# Density of states near the Fermi level and work function in films that contain platinum, calculated values

The table lists density of states near the Fermi level and work function for 10 films that contain platinum. All values were calculated with PBEsol in GPAW 26.7.0. Structures were relaxed with PBE before these calculations.

```json
[
  {"crystal": "Pd3Pt2(100)", "crystal structure": "–", "film": "8 Å, Pd at the surface", "DOS within 0.2 eV of the Fermi level (states/eV per atom)": 2.1, "work function (eV)": 5.320},
  {"crystal": "Li2PtSb(110)", "crystal structure": "F-43m", "film": "18.0 Å", "DOS within 0.2 eV of the Fermi level (states/eV per atom)": 0.3, "work function (eV)": 4.063},
  {"crystal": "PtIrGe2(010)", "crystal structure": "Pmc2_1", "film": "6.3 Å", "DOS within 0.2 eV of the Fermi level (states/eV per atom)": 0.4, "work function (eV)": 4.837},
  {"crystal": "Pd2Pt2Ru(100)", "crystal structure": "–", "film": "8 Å, Ru at the surface", "DOS within 0.2 eV of the Fermi level (states/eV per atom)": 1.6, "work function (eV)": 5.087},
  {"crystal": "Al2PtRh(110)", "crystal structure": "P4/mmm", "film": "4.4 Å", "DOS within 0.2 eV of the Fermi level (states/eV per atom)": 0.5, "work function (eV)": 4.958},
  {"crystal": "Cu3Pt(111)", "crystal structure": "Cu3Au type", "film": "10.8 Å", "DOS within 0.2 eV of the Fermi level (states/eV per atom)": 0.4, "work function (eV)": 5.044},
  {"crystal": "NiPt(110)", "crystal structure": "–", "film": "12 Å, Pt at the surface", "DOS within 0.2 eV of the Fermi level (states/eV per atom)": 1.6, "work function (eV)": 5.387},
  {"crystal": "PtAs2(10-11)", "crystal structure": "P-3m1", "film": "15.7 Å", "DOS within 0.2 eV of the Fermi level (states/eV per atom)": 0.5, "work function (eV)": 4.822},
  {"crystal": "GaPt(001)", "crystal structure": "P2_13", "film": "9.9 Å", "DOS within 0.2 eV of the Fermi level (states/eV per atom)": 0.3, "work function (eV)": 4.699},
  {"crystal": "FePt(10-10)", "crystal structure": "R-3m", "film": "4.7 Å", "DOS within 0.2 eV of the Fermi level (states/eV per atom)": 0.9, "work function (eV)": 5.023}
]
```

The density of states near the Fermi level follows the work function in most cases. A larger work function tends to mean a higher density of states near the Fermi level. An example that breaks the trend is Cu3Pt(111), whose work function of 5.044 eV is larger than the 4.958 eV of Al2PtRh(110), but whose density of states near the Fermi level of 0.4 states/eV per atom is lower than the 0.5 states/eV per atom of Al2PtRh(110).